**Elastic constant C33, elastic constant C44, elastic constant C12 and effective electron mass for a set of crystals that contain platinum**

The data cover 6 crystals that contain platinum. For each one the table gives the elastic constant C33, elastic constant C44, elastic constant C12 and effective electron mass. We calculated them with rVV10, using the unnamed code.

| crystal | C33 (GPa) | C44 (GPa) | C12 (GPa) | electron mass (mₑ) |
|---|---|---|---|---|
| Pt4SeS3O4 (P3m1) | 71 | 31.40 | 75 | 0.56 |
| PtS2 (CdI2 type) | 35 | 27.78 | 58 | 0.27 |
| Pt3SnS8 (P-3m1) | 33 | 19.62 | 48 | 0.43 |
| NiPtO4 (P-3m1) | 54 | 17.43 | 89 | 1.05 |
| ZrPt3S8 (P-3m1) | 36 | 15.16 | 45 | 0.51 |
| PtSnS4 (P-3m1) | 33 | 13.48 | 44 | 0.41 |

Among these crystals, the effective electron mass of NiPtO4 is largest, at 1.05 mₑ. The effective electron mass of PtS2 is smallest, at 0.27 mₑ. Crystals with a higher elastic constant C33 mostly have a larger effective electron mass as well. There are exceptions. The trend does not hold for PtS2 and Pt3SnS8. Elastic constant C33: 35 GPa for PtS2, 33 GPa for Pt3SnS8. Effective electron mass: 0.27 mₑ for PtS2, 0.43 mₑ for Pt3SnS8. So PtS2 has the higher elastic constant C33, but its effective electron mass is smaller.